Computed mean nearest-neighbour distance and surface energy across films that contain nitrogen

The calculations used PET-OMat-S in UPET and cover 12 films that contain nitrogen. For each, the table gives the mean nearest-neighbour distance and surface energy.

| crystal | crystal structure | film | mean nearest-neighbour distance (Å) | surface energy (J/m²) |
|---|---|---|---|---|
| Zr2N(001) | rutile | 6.5 Å | 2.1434 | 2.01 |
| InN(001) | rock salt | 9.3 Å | 2.3286 | 0.68 |
| Al2PN(11-20) | P3m1 | 6.9 Å | 1.9696 | 0.38 |
| AlGa2N3(010) | Imm2 | 9.5 Å | 1.8986 | 1.75 |
| Ti5VN6(100) | C2/m | 18.8 Å | 2.0727 | 0.97 |
| Mg3BN3(110) | P4/mmm | 8.7 Å | 1.7565 | 0.67 |
| Zr2Ti2CN3(11-20) | R3m | 7.8 Å | 2.0844 | 2.55 |
| ZrHfN2(11-20) | P-6m2 | 4.8 Å | 2.0891 | 2.00 |
| WN2(11-20) | P6_3/mmc | 8.7 Å | 1.6000 | 3.22 |
| HfTiVN3(11-20) | P3m1 | 6.1 Å | 2.0049 | 2.32 |
| Nb4N3(100) | I4/mmm | 4.4 Å | 2.1476 | 1.39 |
| ZrHf2TiN4(010) | C2/m | 6.3 Å | 2.0826 | 2.37 |

Of all crystals listed, InN(001) has the largest mean nearest-neighbour distance (2.3286 Å), while WN2(11-20) has the smallest mean nearest-neighbour distance (1.6000 Å). The data give no clear sign that the surface energy depends on the mean nearest-neighbour distance. Ti5VN6(100) and ZrHf2TiN4(010) have nearly the same mean nearest-neighbour distance, 2.0727 Å and 2.0826 Å, but their surface energy differs clearly, 0.97 J/m² against 2.37 J/m².